## Table of band gaps: crystals of space group Imm2

For 7 crystals of space group Imm2, band gaps were calculated with PBE in SIESTA, and the table gives the results. The structures used here had been relaxed with r2SCAN. The mean atomic masses are fixed by the formulas and were not calculated.

| crystal | mean atomic mass (u) | band gap (eV) |
|---|---|---|
| In3SbP2 | 88.0 | 0.00 |
| Hf3MoN4 | 85.9 | 0.00 |
| Si2SnPbO8 | 42.5 | 1.16 |
| HfSi2SnO8 | 40.1 | 2.87 |
| YScAlN3 | 33.8 | 0.51 |
| LaScAl2O6 | 33.4 | 3.66 |
| Si2GeSnO8 | 31.3 | 2.58 |

Mean atomic mass and band gap tend to move in opposite directions in this table. The tendency fails for Si2SnPbO8 and YScAlN3: mean atomic mass 42.5 u against 33.8 u, band gap 1.16 eV against 0.51 eV. The crystal with the higher mean atomic mass, Si2SnPbO8, has the larger band gap. For the 4 crystals that contain oxygen, the band gap averages 2.57 eV. The remaining crystals average 0.17 eV. The mean atomic mass hardly separates YScAlN3 (33.8 u) from LaScAl2O6 (33.4 u). Their band gaps, 0.51 eV and 3.66 eV, are clearly apart.